Here we collect 10 films that contain arsenic. For each one the table gives the mean nearest-neighbour distance and band gap, calculated with PBEsol using the unnamed code.

```json
[
  {"crystal": "Ga2In2AsN3(11-20)", "crystal structure": "R3m", "film": "5.3 Å", "mean nearest-neighbour distance (Å)": 2.01, "band gap (eV)": 0.3},
  {"crystal": "ScAs(001)", "crystal structure": "–", "film": "14 Å, Sc at the surface", "mean nearest-neighbour distance (Å)": 2.67, "band gap (eV)": 0.0},
  {"crystal": "In4AsP3(11-20)", "crystal structure": "–", "film": "10 Å, As at the surface", "mean nearest-neighbour distance (Å)": 2.54, "band gap (eV)": 0.9},
  {"crystal": "AlInSbAs(11-20)", "crystal structure": "P3m1", "film": "8.6 Å", "mean nearest-neighbour distance (Å)": 2.54, "band gap (eV)": 1.2},
  {"crystal": "In20Sb2As3P15(11-20)", "crystal structure": "–", "film": "10 Å, Sb at the surface", "mean nearest-neighbour distance (Å)": 2.54, "band gap (eV)": 0.9},
  {"crystal": "Lu2Sc3As5(001)", "crystal structure": "–", "film": "14 Å, Lu at the surface", "mean nearest-neighbour distance (Å)": 2.70, "band gap (eV)": 0.0},
  {"crystal": "PtAs(10-10)", "crystal structure": "NiAs type", "film": "13.4 Å", "mean nearest-neighbour distance (Å)": 2.57, "band gap (eV)": 0.0},
  {"crystal": "Y2Sc3As5(001)", "crystal structure": "–", "film": "14 Å, Y at the surface", "mean nearest-neighbour distance (Å)": 2.70, "band gap (eV)": 0.0},
  {"crystal": "In20As3P15N2(11-20)", "crystal structure": "–", "film": "10 Å, N at the surface", "mean nearest-neighbour distance (Å)": 2.46, "band gap (eV)": 0.8},
  {"crystal": "Sc3Ti2As5(001)", "crystal structure": "–", "film": "14 Å, Ti at the surface", "mean nearest-neighbour distance (Å)": 2.58, "band gap (eV)": 0.0}
]
```

If you compare pairs of crystals, the one with the larger band gap mostly has the smaller mean nearest-neighbour distance. Compare AlInSbAs(11-20) with Ga2In2AsN3(11-20): AlInSbAs(11-20) has a larger band gap (1.2 eV versus 0.3 eV), and still its mean nearest-neighbour distance of 2.54 Å is larger than the 2.01 Å of Ga2In2AsN3(11-20).